For 6 films that contain arsenic, we collect here the surface energy, band gap, ionisation energy and electron affinity as calculated with PBEsol using Quantum ESPRESSO.

<table>
<tr><th>crystal</th><th>crystal structure</th><th>film</th><th>surface energy (J/m²)</th><th>band gap (eV)</th><th>ionisation energy (eV)</th><th>electron affinity (eV)</th></tr>
<tr><td>BeGeAs2(11-20)</td><td>R3m</td><td>3.8 Å</td><td>0.68</td><td>0.9</td><td>5.348</td><td>4.470</td></tr>
<tr><td>AlGa3As2P2(010)</td><td>Cm</td><td>9.8 Å</td><td>0.80</td><td>0.8</td><td>5.218</td><td>4.449</td></tr>
<tr><td>AlIn5As6(010)</td><td>Cm</td><td>19.2 Å</td><td>0.55</td><td>0.5</td><td>4.909</td><td>4.391</td></tr>
<tr><td>Ga6As5P(010)</td><td>Cm</td><td>11.9 Å</td><td>0.70</td><td>0.8</td><td>4.950</td><td>4.109</td></tr>
<tr><td>Ga2InAs2P(100)</td><td>I-4m2</td><td>8.1 Å</td><td>0.65</td><td>0.8</td><td>4.904</td><td>4.075</td></tr>
<tr><td>Al5Sb4As(11-20)</td><td>R3m</td><td>4.3 Å</td><td>0.53</td><td>1.4</td><td>5.246</td><td>3.801</td></tr>
</table>

Of all entries, Al5Sb4As(11-20) shows the largest band gap, 1.4 eV, and AlIn5As6(010) the smallest, 0.5 eV. There is a general trend for the ionisation energy to be higher where the band gap is larger. Ga2InAs2P(100) does not fit this tendency: its band gap is larger than that of AlIn5As6(010) (0.8 eV against 0.5 eV), yet its ionisation energy is lower (4.904 eV against 4.909 eV).